**Density, mean nearest-neighbour distance and band gap across crystals of space group Imm2 that contain nitrogen**

The rows hold 16 crystals of space group Imm2 that contain nitrogen. Their density, mean nearest-neighbour distance and band gap are calculated values, obtained with rev-vdW-DF2 in VASP. Unlike the other values, mean atomic mass is taken directly from the formula.

```
crystal   density (g/cm³)  mean nearest-neighbour distance (Å)  mean atomic mass (u)  band gap (eV)
TaNbN2               11.5                                2.225                    75            0.4
B2SbN                 4.4                                1.637                    39            0.0
AgNO2                 4.8                                1.505                    38            1.2
AlGa2N3               5.1                                1.916                    35            2.4
AlB3SbN3              3.6                                1.595                    28            0.7
InB3N4                3.7                                1.528                    25            0.0
AlB3AsN3              3.1                                1.564                    22            1.0
GaB3N4                3.1                                1.508                    20            1.5
InB7N8                3.1                                1.504                    19            0.0
B4P3N                 2.2                                1.643                    19            0.2
ScB3N4                2.7                                1.525                    17            0.0
AlB3PN3               2.4                                1.551                    17            1.2
GaB7N8                2.7                                1.483                    16            1.1
Al3B5N8               2.5                                1.523                    15            2.4
ScB7N8                2.5                                1.499                    15            0.0
AlB7N8                2.3                                1.479                    13            2.0
```

Across these rows, mean atomic mass and band gap vary without a clear pattern. Going down a group gives AlB3PN3 1.2 eV, AlB3AsN3 1.0 eV, AlB3SbN3 0.7 eV. The band gap goes down every time. The 6 crystals that contain aluminium have a mean band gap of 1.6 eV. The others average 0.4 eV.